# Minimum optical phonon frequency, longitudinal speed of sound, elastic constant C13 and Poisson's ratio of crystals that contain gold

This entry gives minimum optical phonon frequency, longitudinal speed of sound, elastic constant C13 and Poisson's ratio for 11 crystals that contain gold. The values come from PET-OMat-S calculations in UPET.

| crystal | structure | min. optical phonon at Γ (cm⁻¹) | longitudinal speed of sound (km/s) | C13 (GPa) | Poisson's ratio |
|---|---|---|---|---|---|
| InAgAu4Sn6 | P3m1 | 21.88 | 2.7 | 48 | 0.42 |
| RbCd6Au4 | P-6m2 | 33.35 | 2.6 | 42 | 0.38 |
| In8Co2AgAu | P422 | 35.18 | 3.1 | 47 | 0.39 |
| Zn2CuAuGe2 | R3m | 36.31 | 3.6 | 74 | 0.41 |
| BaGa4Au3 | P4/mmm | 43.92 | 3.0 | 48 | 0.37 |
| InAuPd2 | P3m1 | 49.33 | 3.5 | 103 | 0.40 |
| Y2MgAu2Sn | P3m1 | 55.77 | 3.4 | 44 | 0.35 |
| AlFeAu2O4 | R-3m | 63.07 | 5.0 | 58 | 0.27 |
| Ni2AuSn | P4/mmm | 64.15 | 4.1 | 131 | 0.37 |
| ZrInFeAu | P4mm | 75.06 | 3.7 | 76 | 0.35 |
| InNiAuSn | P3m1 | 91.49 | 3.5 | 59 | 0.35 |

- Poisson's ratio and minimum optical phonon frequency tend to move in opposite directions. Where the Poisson's ratio is higher, the minimum optical phonon frequency is mostly lower.
- Compare Zn2CuAuGe2 with RbCd6Au4. Zn2CuAuGe2 has the higher Poisson's ratio (0.41 against 0.38), but its minimum optical phonon frequency is higher (36.31 cm⁻¹ against 33.35 cm⁻¹).
- The minimum optical phonon frequency of InNiAuSn is 91.49 cm⁻¹, the highest here. The minimum optical phonon frequency of InAgAu4Sn6 is 21.88 cm⁻¹, the lowest here.